Calculations with PBE in VASP gave the distance to the site's neighbours, gap between filled and empty levels and change in volume per atom of 7 iron-doped crystals that contain silicon. The table below shows the results.

| crystal | crystal structure | defect | mean distance to neighbours (Å) | gap between filled and empty levels (eV) | change in volume (%) |
|---|---|---|---|---|---|
| ZrHfSi2O8 | I-4m2 | Fe-doped, cell of 36 atoms | 1.764 | 0.000 | 1.46 |
| Si3N4 | P31c | Fe-doped, cell of 28 atoms | 1.867 | 0.169 | 1.86 |
| MnSiO4 | Cmmm | Fe-doped, cell of 36 atoms | 1.885 | 0.228 | −0.29 |
| Mg2SiGeO6 | R3 | Fe-doped, cell of 40 atoms | 1.909 | 0.330 | −0.38 |
| CaSiSnO5 | C2/c | Fe-doped, cell of 32 atoms | 1.983 | 0.900 | −2.48 |
| VCoSi | half-Heusler | Fe-doped, cell of 48 atoms | 2.338 | 0.000 | 0.11 |
| RuSi | P2_13 | Fe-doped, cell of 32 atoms | 2.667 | 0.188 | −0.97 |

The table shows a tendency. The larger the gap between filled and empty levels, the smaller the change in volume per atom, in most cases. Fe-doped Si3N4 goes against this tendency when set beside Fe-doped VCoSi. Its gap between filled and empty levels is larger (0.169 eV against 0.000 eV). Its change in volume per atom is larger (1.86 % against 0.11 %).